# Computed band gap, ionisation energy and electron affinity of films with (100) faces

This table gives computed band gap, ionisation energy and electron affinity for 16 films with (100) faces. The calculations used HSE06 as implemented in the unnamed code. Before computing these properties, we relaxed each structure with PBEsol.

```
crystal          crystal structure                     film  band gap (eV)  ionisation energy (eV)  electron affinity (eV)
SiO2(100)                 P4_12_12                    7.5 Å          7.579                    9.35                     1.8
PbO2(100)                     Pbcn                    7.6 Å          1.277                    8.63                     7.3
NbAlO4(100)                   P2_1                   14.6 Å          4.023                    8.61                     4.6
LiGeBO4(100)                   I-4                    9.0 Å          5.209                    8.42                     3.2
KLaHf2O6(100)                I-42m                   11.4 Å          5.272                    6.86                     1.6
TaCrO4(100)                 Pmn2_1                    9.1 Å          2.787                    6.65                     3.9
Na3VO4(100)                  I-42m                   12.5 Å          3.873                    6.46                     2.6
Y2O3(100)                     C2/m                   18.2 Å          4.815                    6.09                     1.3
Sr2SO3(100)                      –   10 Å, S at the surface          3.249                    5.95                     2.7
CdCu2SiTe4(100)              I-42m                   12.2 Å          1.025                    5.72                     4.7
GaCuO2(100)                 Pna2_1                   13.3 Å          1.032                    5.66                     4.6
In2CuAgS4(100)                 I-4                    8.4 Å          1.594                    5.62                     4.0
AlGa4As3P2(100)              I-4m2                    7.9 Å          1.741                    5.62                     3.9
BaCu2PbO3(100)                   –  13 Å, Pb at the surface          1.980                    5.12                     3.1
AlIn2Sb2As(100)               Imm2                    6.6 Å          0.650                    5.06                     4.4
AlGaInSb3(100)                Imm2                   11.1 Å          1.068                    4.93                     3.9
```

- Among these crystals, the ionisation energy is highest for SiO2(100) (9.35 eV). It is lowest for AlGaInSb3(100) (4.93 eV).
- A larger band gap usually goes with a higher ionisation energy in this set.
- Y2O3(100) and PbO2(100) form an exception. Y2O3(100) leads in band gap, with 4.815 eV against 1.277 eV. Its ionisation energy is lower nonetheless, with 6.09 eV against 8.63 eV.
- The 11 crystals that contain oxygen have a mean ionisation energy of 7.07 eV. The remaining crystals average 5.39 eV.